### A comparison of maximum atomic spin moment and maximum gap near the Fermi level across point defects in crystals that contain oxygen

The table below collects the maximum atomic spin moment and maximum gap near the Fermi level of 8 point defects in crystals that contain oxygen, all of which were calculated with revTPSS in VASP 6.6.1. The geometries were not relaxed anew here, but taken from an earlier relaxation with r2SCAN.

| crystal | crystal structure | defect | max. spin moment of an atom (μB) | max. gap near the Fermi level (eV) |
|---|---|---|---|---|
| MgZnSn4O10 | Amm2 | 10% N | 0.52 | 0.68 |
| MnGeO3 | R-3 | Au-doped, cell of 40 atoms | 4.47 | 1.11 |
| BSbO4 | I4_1/amd | 25% Mo | 0.80 | 1.40 |
| MgZn2O3 | R3 | Zn vacancy (site 2 of 2), cell of 23 atoms | 0.32 | 1.74 |
| MnH4Cl2O2 | C2/m | Br-doped, cell of 36 atoms | 4.46 | 2.16 |
| BAsO4 | I-4 | As vacancy, cell of 29 atoms | 0.19 | 2.71 |
| ZnN2O6 | Pa-3 | Zn vacancy, cell of 35 atoms | 0.11 | 3.48 |
| Si3GeO8 | C2 | Al-doped, cell of 24 atoms | 0.15 | 4.83 |

Looking across the table, the maximum gap near the Fermi level is mostly smaller where the maximum atomic spin moment is larger, even if this does not hold for every pair of crystals. Br-doped MnH4Cl2O2 runs against this tendency: its maximum atomic spin moment of 4.46 μB is larger than that of MgZnSn4O10 with 10% N (0.52 μB), yet its maximum gap near the Fermi level, 2.16 eV, is larger than the 0.68 eV found for MgZnSn4O10 with 10% N. Of all the crystals listed, Al-doped Si3GeO8 shows the largest maximum gap near the Fermi level (4.83 eV), while the smallest maximum gap near the Fermi level belongs to MgZnSn4O10 with 10% N (0.68 eV).